Table of volume per atom and band gap for crystals that contain barium

I used SIESTA 5.4.2 with AM05 to calculate the volume per atom and band gap of 12 crystals that contain barium. The table collects the results. I did not calculate the mean atomic mass. It follows directly from the formula of each crystal. These results say nothing about whether each crystal can be made. Some of the crystals have so far been described only on paper.

```
crystal             mean atomic mass (u)  volume per atom (Å³)  band gap (eV)
BaCd2Sb2 (P-3m1)                   121.1                31.911          0.000
BaZn2As2 (I4/mmm)                   83.6                22.328          0.000
BaAl4 (I4/mmm)                      49.1                22.860          0.000
Ba6LiBiN2 (P-6m2)                  106.8                35.212          0.000
Ba3BiP (P-6m2)                     130.4                47.925          0.311
BaTiO3 (P4mm)                       46.6                12.828          1.764
BaSrTi2O6 (Fm-3m)                   41.7                12.295          1.767
BaSr2Ti3O9 (P-3m1)                  40.0                12.097          1.769
Ba2NbAlO6 (Fm-3m)                   49.1                12.614          2.970
BaSrZr2O6 (P4/mmm)                  50.3                14.415          3.126
BaSr2Zr3O9 (P-3m1)                  48.7                14.325          3.148
BaSr2Hf3O9 (P-3m1)                  66.1                14.005          3.575
```

Crystals with a higher mean atomic mass mostly have a larger volume per atom as well. One deviation concerns BaSr2Hf3O9 and BaAl4: with 66.1 u against 49.1 u, BaSr2Hf3O9 has the higher mean atomic mass, yet its volume per atom, 14.005 Å³, is smaller than the 22.860 Å³ of BaAl4. The 7 crystals that contain oxygen have a mean volume per atom of 13.226 Å³, the others one of 32.047 Å³.